We calculated density of states near the Fermi level, surface energy and mean nearest-neighbour distance for 7 films that contain bismuth with PBEsol. GPAW was used for all runs. The results are listed below.

```
crystal       crystal structure    film  DOS within 0.2 eV of the Fermi level (states/eV per atom)  surface energy (J/m²)  mean nearest-neighbour distance (Å)
GaRu2Bi(001)               P2_1  10.1 Å                                                        1.0                    1.0                                2.567
NiBi(10-10)           NiAs type   3.6 Å                                                        1.3                    0.8                                2.608
CuAuBi(100)              P4/nmm   8.4 Å                                                        0.4                    0.8                                2.677
PdBi(10-10)           NiAs type   3.7 Å                                                        0.7                    0.7                                2.749
YBi(001)              rock salt   9.4 Å                                                        0.1                    0.6                                3.063
SrBi3(111)           Cu3Au type   8.6 Å                                                        0.6                    0.4                                3.444
MgBi(11-20)             WC type   3.6 Å                                                        0.4                    0.4                                2.913
```

The mean nearest-neighbour distance and the surface energy tend to move in opposite directions in this table. YBi(001) and MgBi(11-20) go against this tendency. YBi(001) has the larger mean nearest-neighbour distance of the two (3.063 Å against 2.913 Å). Yet its surface energy is higher: 0.6 J/m² against 0.4 J/m².